Exercise: volume per atom, lattice parameter b, density and formation energy for a set of crystals of space group P-1 that contain sulfur

Here 13 crystals of space group P-1 that contain sulfur are set out with their volume per atom, lattice parameter b, density and formation energy. None of these figures is measured: each was computed with PET-OMat-S+D3(BJ) in UPET.

| crystal | volume per atom (Å³) | b (Å) | density (g/cm³) | formation energy (eV/atom) |
|---|---|---|---|---|
| Sb2As2Te3SeS2 | 26.4 | 8.08 | 5.78 | -0.14 |
| MnReS4 | 16.7 | 6.20 | 6.12 | -0.64 |
| Bi4Sb2Te3Se4S2 | 28.8 | 7.24 | 7.08 | -0.28 |
| Sb4As4Te6Se5S | 26.7 | 8.12 | 6.14 | -0.13 |
| MnS2 | 15.6 | 6.18 | 4.22 | -0.69 |
| As2Se3S11 | 22.4 | 9.60 | 3.42 | 0.15 |
| Sn3Se2S4 | 23.8 | 6.45 | 4.98 | -0.49 |
| NbSeSBr2 | 24.6 | 6.62 | 4.91 | -0.98 |
| ZrHf2PtS8 | 20.7 | 6.70 | 6.01 | -1.32 |
| Bi6Te3Se4S2 | 29.4 | 7.30 | 7.61 | -0.32 |
| H2C9S2I2N2 | 15.5 | 8.17 | 2.88 | 0.12 |
| ZrHfS4 | 21.7 | 7.25 | 5.08 | -1.69 |
| H2C9S2Br2N2 | 14.2 | 8.08 | 2.49 | 0.08 |

No crystal in the table exceeds the volume per atom of Bi6Te3Se4S2, which is 29.4 Å³, and none falls below that of H2C9S2Br2N2, which is 14.2 Å³. As a general tendency, where the volume per atom is larger, the density is higher too.

Compare NbSeSBr2 with MnReS4. The volume per atom of NbSeSBr2 is larger (24.6 Å³ against 16.7 Å³), while its density is lower (4.91 g/cm³ against 6.12 g/cm³). Dividing the mean atomic mass, in u, by the volume per atom, in Å³, and multiplying by 1.6605 gives the density in g/cm³.